Bulk modulus and shortest interatomic distance across crystals of two elements

The table below covers 15 crystals of two elements and gives the bulk modulus and shortest interatomic distance of each. r2SCAN calculations in the unnamed plane-wave code supply every value.

```
crystal,bulk modulus (GPa),shortest distance (Å)
TaN (P-6m2),360,2.23
VN (rock salt),336,2.05
Mo2N (I4_1/amd),315,2.09
GeO2 (rutile),244,1.88
VO2 (rutile),242,1.91
Ga2O3 (corundum),234,1.93
NbP (I4_1md),194,2.54
TiSi2 (Fddd),147,2.52
InN (wurtzite),140,2.16
ZrSi2 (Cmcm),127,2.39
TiAl3 (I4/mmm),116,2.70
FeGe2 (I4/mcm),89,2.46
TeO2 (P2_12_12_1),28,1.88
NaBr (rock salt),23,2.97
SiO2 (P4_12_12),14,1.61
```

The bulk modulus ranges from 14 GPa for SiO2 to 360 GPa for TaN. The shortest interatomic distance and the bulk modulus show no clear relation in this table. The shortest interatomic distance hardly separates VO2 (1.91 Å) from TeO2 (1.88 Å), yet their bulk moduli differ clearly, at 242 GPa and 28 GPa.